This table collects calculated values of effective electron mass and band gap for 6 crystals that contain oxygen. The calculations used revTPSS as implemented in VASP. The crystal structures had been relaxed beforehand with a different method, PBEsol. Unlike the other columns, the mean atomic mass requires no calculation beyond the formula.

| crystal | electron mass (mₑ) | mean atomic mass (u) | band gap (eV) |
|---|---|---|---|
| SiAs2O7 (P6_3/m) | 0.537 | 29 | 3.400 |
| La2MgO4 (I4/mmm) | 0.524 | 52 | 2.395 |
| BaSrZr2O6 (Pmm2) | 0.568 | 50 | 3.349 |
| SrTiAl2O6 (P4/mmm) | 0.870 | 29 | 0.404 |
| SrZrAl2O6 (P4/mmm) | 0.583 | 33 | 1.786 |
| Sr2NbBiO6 (Pmm2) | 1.763 | 57 | 1.359 |

The effective electron mass mostly falls as the band gap rises. SiAs2O7 and La2MgO4 form an exception. The band gap of SiAs2O7 (3.400 eV) is larger than that of La2MgO4 (2.395 eV). Even so, the effective electron mass of SiAs2O7 (0.537 mₑ) is larger than that of La2MgO4 (0.524 mₑ). Among these crystals, SiAs2O7 reaches the largest band gap. The crystal with the smallest band gap is SrTiAl2O6.